### Results: formation energy, volume per atom and density of crystals that contain aluminium

Below are the formation energy, volume per atom and density of 10 crystals that contain aluminium. Every value was computed with PET-MAD-S 1.6 using UPET 0.3.1.

| crystal | formation energy (eV/atom) | volume per atom (Å³) | density (g/cm³) |
|---|---|---|---|
| AlWB (Cmcm) | -0.34 | 11.49 | 10.679 |
| Y4AlN5 (R-3m) | -1.76 | 13.40 | 5.608 |
| Al2Ru (antifluorite) | -0.34 | 16.68 | 5.144 |
| AlAg2F5 (P4/mmm) | -2.49 | 13.74 | 5.103 |
| Sc2AlAs3 (P-6m2) | -0.99 | 20.37 | 4.641 |
| Al4Ga2As5N (P3m1) | -0.44 | 20.82 | 4.227 |
| YAl4GaN6 (Cm) | -1.40 | 11.71 | 4.141 |
| Al7As6P (R3) | -0.63 | 22.57 | 3.518 |
| ScAl2N3 (Cm) | -1.68 | 11.60 | 3.361 |
| LiAl3 (I4/mmm) | -0.06 | 16.02 | 2.277 |

In this set, AlWB has the smallest volume per atom, at 11.49 Å³, and Al7As6P the largest volume per atom, at 22.57 Å³. We see no consistent pattern between the volume per atom and the density among these entries.

To get the density, divide the mean atomic mass (in u) by the volume per atom (in Å³) and multiply by 1.6605 to convert to g/cm³. The 3 crystals that contain arsenic have a mean volume per atom of 21.25 Å³, compared with 13.52 Å³ for the rest. The volume per atom of AlWB and of ScAl2N3 is nearly identical, at 11.49 Å³ and 11.60 Å³, yet the density is 10.679 g/cm³ for AlWB and 3.361 g/cm³ for ScAl2N3.